The table holds calculated Grüneisen parameter and longitudinal speed of sound. It covers 13 crystals that contain phosphorus. The calculations used PET-OMAD-S in UPET.

| crystal | Grüneisen parameter at 300 K | longitudinal speed of sound (km/s) |
|---|---|---|
| AlPO4 (I-4) | 0.34 | 4.8 |
| B4SbP3 (P-43m) | 0.71 | 8.3 |
| GaB3P4 (P-43m) | 0.72 | 8.7 |
| CdSiAsP (I2_12_12_1) | 0.79 | 5.0 |
| YScP2O8 (I-4m2) | 0.98 | 7.8 |
| BaRh2P2 (I4/mmm) | 1.08 | 4.7 |
| RuP4 (P2_1/c) | 1.17 | 7.5 |
| K2Mg2SbP (Imma) | 1.22 | 4.1 |
| Li4Zn4As3P (P-43m) | 1.31 | 5.1 |
| BaLiP (P6_3/mmc) | 1.50 | 4.4 |
| La4P3S (Pm-3m) | 1.99 | 4.6 |
| La2PSe (P4/mmm) | 2.15 | 4.1 |
| La2PTe (P4/mmm) | 2.69 | 3.9 |

There is a negative tendency. Where the Grüneisen parameter is larger, the longitudinal speed of sound is mostly lower. An exception: YScP2O8 has a larger Grüneisen parameter than AlPO4 (0.98 against 0.34). Its longitudinal speed of sound is higher all the same (7.8 km/s against 4.8 km/s).